Below are 11 point defects in crystals that contain yttrium with their maximum atomic spin moment and gap between filled and empty levels, all computed with PBE using CP2K. Before the property calculations, each structure was relaxed with r2SCAN.

| crystal | crystal structure | defect | max. spin moment of an atom (μB) | gap between filled and empty levels (eV) |
|---|---|---|---|---|
| LaYAl2O6 | R32 | Zr-doped, cell of 40 atoms | 0.926 | 0.000 |
| LuYTa2O8 | C2 | 12.5% N | 0.784 | 0.638 |
| YTaO4 | P2/c | 12.5% N | 0.730 | 0.259 |
| YScAl4N6 | Cm | C-doped, cell of 36 atoms | 0.673 | 0.608 |
| LaYGeO5 | Pc | H interstitial, cell of 33 atoms | 0.496 | 0.697 |
| YScSiO5 | C2 | Cl-doped, cell of 32 atoms | 0.488 | 0.429 |
| Y2O3 | R-3c | Li interstitial, cell of 31 atoms | 0.474 | 0.507 |
| Y2ScInN4 | Cm | 25% Ba | 0.401 | 0.000 |
| LaYP2O8 | I-4m2 | P vacancy (site 1 of 2), cell of 35 atoms | 0.378 | 0.779 |
| YScTa2O8 | P2 | Hf-doped, cell of 48 atoms | 0.174 | 0.000 |
| YAlO3 | R32 | Zn-doped, cell of 40 atoms | 0.126 | 0.000 |

Here the maximum atomic spin moment gives no clear indication of the gap between filled and empty levels.